# The bulk modulus, mean nearest-neighbour distance, elastic constant C13 and Young's modulus of crystals that contain oxygen

Calculations with PET-OMat-S+D3(BJ) in UPET give the bulk modulus, mean nearest-neighbour distance, elastic constant C13 and Young's modulus of the 17 crystals that contain oxygen listed in the table below.

```
crystal,structure,bulk modulus (GPa),mean nearest-neighbour distance (Å),C13 (GPa),Young's modulus (GPa)
Ba4As2O,I4/mmm,41.47,2.90,22,59.9
Bi2Se2O,P4/nmm,65.66,2.59,39,62.8
ZnCdO2,P3m1,109.56,2.03,91,69.1
Bi2S2O,P4/nmm,67.18,2.51,39,72.8
Zn3CdO4,P-4m2,124.07,2.02,115,82.7
ScInCu2O4,R-3m,133.57,1.91,101,106.2
MgO,wurtzite,113.79,1.98,97,112.2
AlInCu2O4,R-3m,144.90,1.90,103,117.6
BaNb2P2O11,R-3m,79.97,1.74,41,123.0
Y2O3,P-3m1,145.84,2.27,101,128.3
SiO2,CdI2 type,111.03,1.80,3,162.9
Na2SnTeO6,R-3,139.57,2.02,82,181.2
Li2ZrWO6,R3,122.57,1.96,85,191.8
ZrO2,P4_2/nmc,180.46,2.08,60,197.3
BaCaZr2O6,P4/mmm,157.10,2.24,76,205.3
Al6MoO12,R-3,224.28,1.87,162,290.9
Al6TeO12,R-3,218.84,1.88,157,292.1
```

Crystals with a higher bulk modulus tend to have a higher elastic constant C13 as well, though the rule is not without exceptions. Exceptions exist, and ZrO2 and Zn3CdO4 provide one. Although ZrO2 has the higher bulk modulus of the two, 180.46 GPa against 124.07 GPa, its elastic constant C13 of 60 GPa is lower than that of Zn3CdO4, 115 GPa. Averaged over the 3 crystals that contain aluminium, the elastic constant C13 comes to 141 GPa, compared with 68 GPa for the rest. In bulk modulus, ZnCdO2 and SiO2 are almost alike, at 109.56 GPa and 111.03 GPa. In elastic constant C13 they are not: ZnCdO2 has 91 GPa, SiO2 has 3 GPa.